**Selected crystals of space group P4/mmm: calculated densities of states near the Fermi level**

The 15 crystals of space group P4/mmm below are listed with their densities of states near the Fermi level, computed by RPBE in GPAW 26.7.0. Structures: relaxed with PBEsol prior to these calculations. The mean atomic mass is not a calculated result. It follows from the chemical formula.

| crystal | DOS within 0.2 eV of the Fermi level (states/eV per atom) | mean atomic mass (u) |
|---|---|---|
| HfTiC2 | 0.146 | 62.59 |
| LaYTi2O6 | 0.407 | 41.95 |
| Re6GeSnC2 | 0.964 | 133.26 |
| HfTiSi2 | 0.267 | 70.63 |
| ZnCd2Pt | 0.367 | 121.32 |
| ZnRu2Si | 0.885 | 73.90 |
| Re6GePbC2 | 0.974 | 142.11 |
| Al2PtIr | 0.395 | 110.32 |
| Ba2ZrSnSe6 | 0.388 | 95.84 |
| Li2ZnPt | 0.354 | 68.59 |
| TaNbAl6 | 0.131 | 54.47 |
| MgZr2P3Cl | 0.296 | 47.88 |
| La2AlFeO6 | 0.257 | 45.66 |
| BaMnAu2 | 0.653 | 146.55 |
| LiPt4Bi2P | 0.542 | 154.52 |

The table shows a broad positive relation between density of states near the Fermi level and mean atomic mass: a higher density of states near the Fermi level usually accompanies a higher mean atomic mass. Counter to this, LaYTi2O6 combines a higher density of states near the Fermi level than HfTiSi2 (0.407 states/eV per atom against 0.267 states/eV per atom) with a lower mean atomic mass (41.95 u against 70.63 u).